## Calculated lattice parameter c and elastic constant C13 for crystals of space group I-42m that contain arsenic

The table below holds calculated values of lattice parameter c and elastic constant C13 for 11 crystals of space group I-42m that contain arsenic. All of them come from PBEsol runs in GPAW.

| crystal | c (Å) | C13 (GPa) |
|---|---|---|
| In4SbAs2P | 12.21 | 44.23 |
| Ga2CdPbAs4 | 11.96 | 46.15 |
| Ga2CdSnAs4 | 11.76 | 48.26 |
| Al4Sb2AsP | 11.74 | 48.80 |
| Al4SbAs3 | 11.58 | 50.55 |
| In2CdSiAs4 | 11.57 | 49.64 |
| Al4SbAs2P | 11.45 | 53.44 |
| Ga2CdGeAs4 | 11.38 | 49.96 |
| Al4As3P | 11.26 | 57.40 |
| Ga2CdSiAs4 | 11.21 | 52.78 |
| B4Sb2AsP | 9.91 | 69.78 |

In most pairs of crystals, the one with the larger lattice parameter c has the lower elastic constant C13. Compare Al4SbAs3 with In2CdSiAs4: Al4SbAs3 has the larger lattice parameter c (11.58 Å versus 11.57 Å) but the higher elastic constant C13 (50.55 GPa versus 49.64 GPa). Of all entries, B4Sb2AsP reaches the highest elastic constant C13 (69.78 GPa), while In4SbAs2P stays at the lowest (44.23 GPa).